The table below lists 14 crystals that contain arsenic with their estimated Vickers hardness and transverse speed of sound, all calculated with PBEsol in GPAW.

```
crystal,estimated Vickers hardness (GPa),transverse speed of sound (km/s)
In5SbAs4 (Imm2),4,2.1
In2AsP (P-4m2),4,2.4
AlIn3As4 (Pmm2),4,2.4
In4AsP3 (I-42m),5,2.5
AlInAs2 (P-4m2),5,2.6
Al2InAs2N (I-4m2),5,2.7
AlGa5As6 (P3m1),6,2.9
Al4Sb2AsP (I-42m),5,3.0
Ga2AsP (P-4m2),7,3.1
Al4GaAs5 (I-4),6,3.2
Al8As7P (Pmm2),6,3.4
Al2AsP (R3m),6,3.7
Al2BAsP2 (I-4m2),8,4.1
B4SbAs3 (P-43m),17,4.5
```

The highest transverse speed of sound in the table belongs to B4SbAs3 (4.5 km/s). The lowest transverse speed of sound belongs to In5SbAs4 (2.1 km/s). Crystals with a higher transverse speed of sound mostly have a higher estimated Vickers hardness as well, although this is a tendency rather than a strict rule. Compare Al2AsP with Ga2AsP. Although the transverse speed of sound of Al2AsP (3.7 km/s) is higher than that of Ga2AsP (3.1 km/s), the estimated Vickers hardness of Al2AsP (6 GPa) is lower than that of Ga2AsP (7 GPa). The 6 crystals that contain indium have a mean transverse speed of sound of 2.5 km/s, while the others have a mean of 3.5 km/s.